### Calculated volume per atom and maximum zone-centre phonon frequency without LO shift for crystals of three elements

For this part of the report we calculated the volume per atom and maximum zone-centre phonon frequency without LO shift of 10 crystals of three elements using vdW-DF-C09 in SIESTA 5.4.2, and the results are collected in the table. Only the mean atomic mass is not a calculated result here. It follows from the formula alone.

\begin{tabular}{lrrrr}
\hline
crystal & structure & mean atomic mass (u) & volume per atom (Å³) & max. phonon at Γ, no LO shift (cm⁻¹) \\
\hline
MgCdTe2 & P3m1 & 97.98 & 34.256 & 255.4 \\
SrGaSn & P6\_3/mmc & 92.02 & 27.817 & 196.6 \\
SrPbCl4 & P4/nmm & 72.77 & 25.708 & 247.9 \\
CsCdCl3 & cubic perovskite & 70.33 & 28.429 & 243.9 \\
SrGa2P2 & P6\_3/mmc & 57.80 & 22.310 & 315.3 \\
InBN2 & P3m1 & 38.41 & 10.586 & 1126.6 \\
Sr2SiO4 & I4/mmm & 38.19 & 12.003 & 628.3 \\
MgSc3O & Pm-3m & 35.03 & 17.654 & 427.3 \\
Ca2SO & P4/mmm & 32.05 & 18.520 & 372.1 \\
MgGeN2 & P3m1 & 31.24 & 12.318 & 785.9 \\
\hline
\end{tabular}

Crystals with a larger volume per atom mostly have a lower maximum zone-centre phonon frequency without LO shift. MgCdTe2 and SrGaSn depart from this pattern. The volume per atom is larger for MgCdTe2 (34.256 Å³) than for SrGaSn (27.817 Å³), yet the maximum zone-centre phonon frequency without LO shift of MgCdTe2, at 255.4 cm⁻¹, is higher than the 196.6 cm⁻¹ found for SrGaSn. Looking at the volume per atom, the two ends are MgCdTe2 (34.256 Å³) and InBN2 (10.586 Å³). The 3 crystals that contain oxygen have a mean volume per atom of 16.059 Å³, compared with 23.061 Å³ for the others.